Listed below are 12 crystals of four elements together with their band gaps, as calculated with PW91 using VASP. The geometries had been optimized with PBEsol prior to the calculations reported here. The mean atomic mass requires no calculation, since it is determined by the formula alone.

| crystal | structure | band gap (eV) | mean atomic mass (u) |
|---|---|---|---|
| K2LiInCl6 | P4/mmm | 1.4 | 41 |
| AlIn4SbN6 | P3m1 | 0.0 | 58 |
| MnCo5NiPt | Immm | 0.0 | 75 |
| Ba2CaB2O6 | C2/m | 4.2 | 39 |
| MnCo2Ni4Pt | I4/mmm | 0.0 | 75 |
| YAlAsN | P3m1 | 1.7 | 51 |
| Na8Ti3SnO12 | C2 | 3.0 | 27 |
| SiGeN2O | P2_1 | 3.8 | 29 |
| ZrHfSiGe | Pmmm | 0.0 | 93 |
| NbAlPb2O6 | P4/mmm | 0.8 | 63 |
| Fe3Ag4Pd3Pt2 | P2/m | 0.0 | 109 |
| AgAuRe2O8 | I-4 | 1.2 | 67 |

The table shows a tendency for the band gap to be smaller in crystals whose mean atomic mass is higher. The comparison of Ba2CaB2O6 with Na8Ti3SnO12 departs from the trend: the mean atomic mass is 39 u for Ba2CaB2O6 and 27 u for Na8Ti3SnO12, but the band gap is 4.2 eV and 3.0 eV, so Ba2CaB2O6 has the larger value. Another counterexample is given by AgAuRe2O8 and AlIn4SbN6. With 67 u, the mean atomic mass of AgAuRe2O8 is higher than the 58 u of AlIn4SbN6, whereas the band gap of AgAuRe2O8, 1.2 eV, is larger than that of AlIn4SbN6, 0.0 eV. Of the crystals in the table, 5 contain oxygen. Their mean band gap is 2.6 eV, against 0.4 eV for the others.